Maximum atomic spin moment and formation energy, computed for crystals that contain copper

This table contains 11 crystals that contain copper with their maximum atomic spin moment and formation energy, calculated with PBE in VASP. Mean atomic masses are obtained from the formulas and are independent of the calculations.

```
crystal         structure  max. spin moment of an atom (μB)  formation energy (eV/atom)  mean atomic mass (u)
MgMn2Cu13Sn11          C2                               2.8                        0.00                 83.93
Ni3Cu7Sn3            P6_3                               0.0                       −0.06                 75.16
CoCu3Ag              Imm2                               1.6                        0.21                 71.49
Co2Cu21Pd5         P4/mmm                               1.4                       −0.03                 70.87
Co5Cu2Ag               Pm                               1.7                        0.24                 66.20
CoCu3          Cu3Au type                               1.4                        0.18                 62.39
CeYZn2Cu2P4            Pc                               0.8                       −0.77                 61.08
TiCoNiCu             P4mm                               0.5                       −0.24                 57.26
CdCuW2O8               P2                               0.6                       −1.70                 55.97
SrFeCu9P4            C2/m                               1.2                       −0.25                 55.95
MgCu2O4            spinel                               0.9                       −1.03                 30.77
```

The largest value of formation energy belongs to Co5Cu2Ag (0.24 eV/atom), the smallest to CdCuW2O8 (−1.70 eV/atom). A larger maximum atomic spin moment mostly goes with a higher formation energy. MgCu2O4 departs from the tendency relative to Ni3Cu7Sn3: maximum atomic spin moment 0.9 μB against 0.0 μB, formation energy −1.03 eV/atom against −0.06 eV/atom. Its formation energy is thus lower although its maximum atomic spin moment is larger. Crystals that contain cobalt (5 entries) have a mean formation energy of 0.07 eV/atom, the others one of −0.64 eV/atom.